For 11 films with (110) faces, density of states near the Fermi level and work function were calculated with WC in SIESTA 5.4.2 and are tabulated below. All crystal structures had been relaxed with PBE before these calculations.

| crystal | crystal structure | film | DOS within 0.2 eV of the Fermi level (states/eV per atom) | work function (eV) |
|---|---|---|---|---|
| TiNbCN(110) | P4/mmm | 4.4 Å | 0.361 | 3.0 |
| TiN(110) | rock salt | 10.5 Å | 0.454 | 3.0 |
| Lu2Ti3H10(110) | – | 8 Å, Lu at the surface | 0.466 | 1.3 |
| TiH2(110) | – | 8 Å, Ti at the surface | 0.509 | 2.8 |
| FeCo(110) | CsCl type | 12.1 Å | 0.631 | 4.7 |
| ZnFeNiSn(110) | P4mm | 6.4 Å | 0.732 | 4.3 |
| TiTaSi4(110) | C2/m | 3.4 Å | 0.864 | 3.7 |
| HfTaSi(110) | Fmmm | 6.7 Å | 0.961 | 3.5 |
| WMo(110) | P4/mmm | 6.7 Å | 1.027 | 4.6 |
| Co2PdPt(110) | Pmmm | 6.5 Å | 1.225 | 5.1 |
| CuPt3(110) | Pmmm | 4.5 Å | 1.503 | 5.7 |

Where the density of states near the Fermi level is higher, the work function is usually larger too. This does not hold for HfTaSi(110) and FeCo(110). Although HfTaSi(110) has the higher density of states near the Fermi level (0.961 states/eV per atom against 0.631 states/eV per atom), its work function of 3.5 eV is smaller than the 4.7 eV of FeCo(110).

Lu2Ti3H10(110) is another exception: its density of states near the Fermi level is higher than that of TiNbCN(110) (0.466 states/eV per atom against 0.361 states/eV per atom), yet its work function is smaller (1.3 eV against 3.0 eV). CuPt3(110) shows the largest work function here (5.7 eV), while Lu2Ti3H10(110) shows the smallest (1.3 eV).